## Crystals that contain palladium: formation energy and Debye temperature

We calculated the formation energy and Debye temperature of 14 crystals that contain palladium with PET-MAD-S 1.6, using UPET. The table shows the results. The mean atomic mass is taken from the formula, so it is not an output of the calculations.

| crystal | structure | formation energy (eV/atom) | elastic Debye temperature (K) | mean atomic mass (u) |
|---|---|---|---|---|
| Cs2Pd2PtS4 | Fmmm | -0.92 | 153.1 | 89.1 |
| CaPdBr6 | R-3 | -1.12 | 179.3 | 78.2 |
| Pd2Bi2TeSe | P2_1 | -0.38 | 195.3 | 139.6 |
| Pd2SiGe | P2_1 | -0.32 | 205.7 | 78.4 |
| Ag3Pd3Sn2 | Pmm2 | -0.21 | 207.9 | 110.0 |
| HgPdP4 | Pc | -0.09 | 262.3 | 71.8 |
| Zr4PdPt3Ge4 | P-43m | -1.02 | 284.7 | 112.3 |
| La2Pd3IrSi4 | P4mm | -1.01 | 288.4 | 90.2 |
| PdSnH6 | R-3 | 0.22 | 293.4 | 28.9 |
| Pd4SiGe3 | Pm | -0.43 | 321.4 | 84.0 |
| Ti4PdPt3Ge4 | P-43m | -0.88 | 331.9 | 97.8 |
| AlPd | CsCl type | -0.90 | 366.9 | 66.7 |
| VPd2 | Immm | -0.27 | 380.1 | 87.9 |
| PdPtIr2Si4 | Pm | -0.71 | 404.6 | 99.8 |

In this table, the formation energy and the Debye temperature show no clear relation. Among these crystals, the Debye temperature is highest for PdPtIr2Si4 (404.6 K) and lowest for Cs2Pd2PtS4 (153.1 K).